## Platinum vacancies: computed maximum shift of a host atom and outward shift of the neighbours

The table summarizes the maximum shift of a host atom and outward shift of the neighbours computed for 8 platinum vacancies, using the MEAM method as implemented in LAMMPS.

| crystal | crystal structure | defect | max. shift of a host atom (Å) | mean outward shift of neighbours (Å) |
|---|---|---|---|---|
| TiPt | Pmma | Pt vacancy, cell of 31 atoms | 0.277 | -0.04 |
| Cu3Pt | Cu3Au type | Pt vacancy, cell of 31 atoms | 0.015 | -0.01 |
| Cu5Pt | Cmmm | Pt vacancy, cell of 35 atoms | 0.048 | -0.02 |
| Pt | R-3m | Pt vacancy, +2.4% biaxial strain in the (111) plane, cell of 26 atoms | 0.054 | -0.03 |
| NiPt | P4/mmm | Pt vacancy, cell of 31 atoms | 0.052 | -0.01 |
| Al3Pt2 | P-3m1 | Pt vacancy, cell of 44 atoms | 0.265 | -0.03 |
| CuPt7 | Fm-3m | Pt vacancy (next to 2 Cu and 10 Pt), cell of 31 atoms | 0.034 | -0.03 |
| Al2Pt | antifluorite | Pt vacancy, cell of 47 atoms | 0.015 | -0.01 |

Averaged over the 3 crystals that contain copper, the maximum shift of a host atom amounts to 0.032 Å. The average over the rest of the table is 0.133 Å. A larger maximum shift of a host atom is generally accompanied by a smaller outward shift of the neighbours, although the trend is not strict. An exception is provided by the Pt vacancy in NiPt and the Pt vacancy in CuPt7: the Pt vacancy in NiPt has the larger maximum shift of a host atom (0.052 Å against 0.034 Å), yet its outward shift of the neighbours is larger (-0.01 Å against -0.03 Å).